# Computed elastic constant C33, Young's modulus and elastic constant C11 for crystals that contain niobium

Below are 20 crystals that contain niobium with their elastic constant C33, Young's modulus and elastic constant C11, each calculated with PET-OMat-S using UPET 0.3.1. These calculations say nothing about whether every crystal listed here can be made, and some are known only on paper.

```json
[
  {"crystal": "ZrTaNbVC4 (R3m)", "C33 (GPa)": 449.0, "Young's modulus (GPa)": 420.76, "C11 (GPa)": 481.65},
  {"crystal": "Zr2Nb2WC5 (R-3m)", "C33 (GPa)": 448.2, "Young's modulus (GPa)": 404.50, "C11 (GPa)": 467.96},
  {"crystal": "TaNbCr2N2 (P4mm)", "C33 (GPa)": 492.0, "Young's modulus (GPa)": 384.20, "C11 (GPa)": 508.40},
  {"crystal": "TaNbCN (P4/mmm)", "C33 (GPa)": 631.6, "Young's modulus (GPa)": 348.72, "C11 (GPa)": 456.42},
  {"crystal": "TiNbAl2Co4 (R-3m)", "C33 (GPa)": 330.6, "Young's modulus (GPa)": 267.87, "C11 (GPa)": 322.19},
  {"crystal": "HfTaNb4N6 (P3m1)", "C33 (GPa)": 350.0, "Young's modulus (GPa)": 250.54, "C11 (GPa)": 369.75},
  {"crystal": "NbRu3Si2 (P4/mmm)", "C33 (GPa)": 325.4, "Young's modulus (GPa)": 229.18, "C11 (GPa)": 385.98},
  {"crystal": "Ba2ScNbO6 (P4/mmm)", "C33 (GPa)": 226.1, "Young's modulus (GPa)": 217.01, "C11 (GPa)": 274.92},
  {"crystal": "TaNbGa6 (P4/mmm)", "C33 (GPa)": 246.5, "Young's modulus (GPa)": 193.24, "C11 (GPa)": 218.22},
  {"crystal": "NbAl5 (P6_322)", "C33 (GPa)": 209.5, "Young's modulus (GPa)": 188.07, "C11 (GPa)": 190.45},
  {"crystal": "NbSiBi (P4/nmm)", "C33 (GPa)": 161.3, "Young's modulus (GPa)": 183.78, "C11 (GPa)": 186.91},
  {"crystal": "NbNiRuSi2 (I-4m2)", "C33 (GPa)": 310.6, "Young's modulus (GPa)": 173.85, "C11 (GPa)": 244.78},
  {"crystal": "NbAl2Co8W (P3m1)", "C33 (GPa)": 332.4, "Young's modulus (GPa)": 171.32, "C11 (GPa)": 329.49},
  {"crystal": "ScNbFe4 (P-6m2)", "C33 (GPa)": 229.5, "Young's modulus (GPa)": 157.69, "C11 (GPa)": 201.67},
  {"crystal": "NbRu2Mo (P4mm)", "C33 (GPa)": 268.2, "Young's modulus (GPa)": 153.62, "C11 (GPa)": 263.24},
  {"crystal": "Zr2HfNbO8 (P-4m2)", "C33 (GPa)": 249.5, "Young's modulus (GPa)": 137.54, "C11 (GPa)": 344.94},
  {"crystal": "TaNbSe8 (P422)", "C33 (GPa)": 130.1, "Young's modulus (GPa)": 82.13, "C11 (GPa)": 101.50},
  {"crystal": "NbNiCu2 (F-43m)", "C33 (GPa)": 173.0, "Young's modulus (GPa)": 74.11, "C11 (GPa)": 246.86},
  {"crystal": "NbCu3Se4 (I-42m)", "C33 (GPa)": 78.4, "Young's modulus (GPa)": 40.87, "C11 (GPa)": 77.58},
  {"crystal": "Na2TaNbS6 (R3)", "C33 (GPa)": 38.7, "Young's modulus (GPa)": 36.68, "C11 (GPa)": 75.99}
]
```

As a rule, the elastic constant C33 is higher where the Young's modulus is higher, with some exceptions. Compared with NbAl2Co8W, Ba2ScNbO6 has a higher Young's modulus (217.01 GPa against 171.32 GPa) and still an elastic constant C33 that is lower (226.1 GPa against 332.4 GPa). Averaged over the 3 crystals that contain carbon, the Young's modulus is 391.33 GPa. The remaining crystals average 173.04 GPa.